Electron affinity, band gap and ionisation energy for a set of films that contain oxygen

Each row is one of 7 films that contain oxygen. The columns give the electron affinity, band gap and ionisation energy. These are calculated values, obtained with vdW-DF3-opt1 in Quantum ESPRESSO. Structure relaxation was done with HSE06 prior to the calculations listed here.

| crystal | crystal structure | film | electron affinity (eV) | band gap (eV) | ionisation energy (eV) |
|---|---|---|---|---|---|
| HfGeO4(101) | I4_1/a | 13.2 Å | 3.1 | 3.32 | 6.372 |
| InBiO3(11-20) | R3c | 11.7 Å | 3.9 | 2.43 | 6.333 |
| MgTiO3(11-20) | R3c | 10.1 Å | 4.2 | 2.97 | 7.202 |
| Zn2GaNO2(100) | Cmc2_1 | 14.4 Å | 4.5 | 1.26 | 5.807 |
| TiO2(110) | Pbcn | 10.5 Å | 4.8 | 2.68 | 7.446 |
| Pb3O4(100) | Pbam | 17.0 Å | 4.9 | 1.34 | 6.224 |
| Bi2SO2(001) | Pnnm | 5.7 Å | 4.9 | 0.16 | 5.103 |

In most cases, the band gap is smaller where the electron affinity is larger. This is a tendency, not a rule. The trend does not hold for MgTiO3(11-20) and InBiO3(11-20). Electron affinity: 4.2 eV for MgTiO3(11-20), 3.9 eV for InBiO3(11-20). Band gap: 2.97 eV for MgTiO3(11-20), 2.43 eV for InBiO3(11-20). So MgTiO3(11-20) has the larger electron affinity, but its band gap is larger.